# Calculated elastic constant C33 and Poisson's ratio of crystals that contain niobium

Using UPET at the PET-MAD-S 1.6 level, we obtain the elastic constant C33 and Poisson's ratio of 9 crystals that contain niobium, listed in the table.

| crystal | C33 (GPa) | Poisson's ratio |
|---|---|---|
| NbSi2C3 (P3m1) | 425.3 | 0.2671 |
| Nb2W2CN3 (P3m1) | 576.7 | 0.2090 |
| NbRu2 (I4/mmm) | 339.9 | 0.4050 |
| TaNbN (P4/nmm) | 356.1 | 0.2922 |
| HfNb3N4 (P-6m2) | 574.5 | 0.2049 |
| Nb2CuAg (P4mm) | 208.2 | 0.4086 |
| TiNbN2 (P4/nmm) | 520.9 | 0.3072 |
| Nb2Mo3 (I4/mmm) | 265.6 | 0.3122 |
| NbMo3 (P4/mmm) | 290.1 | 0.2937 |

The Poisson's ratio and the elastic constant C33 tend to run in opposite directions: where the Poisson's ratio is higher, the elastic constant C33 is usually lower. A comparison of TiNbN2 and TaNbN runs against this tendency. TiNbN2 has the higher Poisson's ratio of the two (0.3072 against 0.2922), while its elastic constant C33 (520.9 GPa) is higher than that of TaNbN (356.1 GPa). Nb2W2CN3 has the highest elastic constant C33 in the table (576.7 GPa), and Nb2CuAg has the lowest elastic constant C33 (208.2 GPa).